For 12 point defects in crystals that contain oxygen, the maximum gap near the Fermi level, distance to the site's neighbours, maximum atomic spin moment and substitution energy were calculated with r2SCAN in the unnamed plane-wave code. The results are given below.

| crystal | crystal structure | defect | max. gap near the Fermi level (eV) | mean distance to neighbours (Å) | max. spin moment of an atom (μB) | substitution energy (eV) |
|---|---|---|---|---|---|---|
| SrO2 | Cmcm | Y-doped, cell of 36 atoms | 1.6 | 2.384 | 0.49 | -1.93 |
| LaAsO4 | I4_1/a | Ge-doped, cell of 24 atoms | 4.7 | 1.763 | 0.17 | 1.38 |
| ThTi2O6 | C2/c | Mn-doped, cell of 36 atoms | 2.9 | 1.899 | 2.47 | 3.92 |
| ZnO | wurtzite | N-doped, cell of 36 atoms | 1.0 | 1.938 | 0.35 | 4.79 |
| Zn4SiSnO8 | F-43m | N-doped, cell of 56 atoms | 1.4 | 1.780 | 0.40 | 4.82 |
| Y2O3 | C2/m | Ta-doped, cell of 45 atoms | 3.6 | 2.300 | 0.78 | 5.10 |
| La2Si2O7 | P2_1/m | N-doped, cell of 44 atoms | 3.2 | 1.712 | 0.53 | 5.52 |
| LuScAl2O6 | P-3m1 | N-doped, cell of 30 atoms | 3.9 | 1.869 | 0.49 | 6.10 |
| MgWO4 | P2/c | Ag-doped, cell of 24 atoms | 2.1 | 2.219 | 0.49 | 6.90 |
| AlAgO2 | R-3m | P-doped, cell of 52 atoms | 0.8 | 2.336 | 0.36 | 7.11 |
| Si3SnO8 | Immm | Ag-doped, cell of 48 atoms | 3.3 | 2.021 | 0.42 | 10.15 |
| ZrO2 | P2_1/c | Na-doped, cell of 24 atoms | 3.2 | 2.327 | 0.80 | 12.13 |

The substitution energy ranges from -1.93 eV for Y-doped SrO2 to 12.13 eV for Na-doped ZrO2. No consistent trend links the substitution energy to the distance to the site's neighbours across these crystals.

Only neutral defects are considered, and atoms are exchanged with the pure elements in the energies given.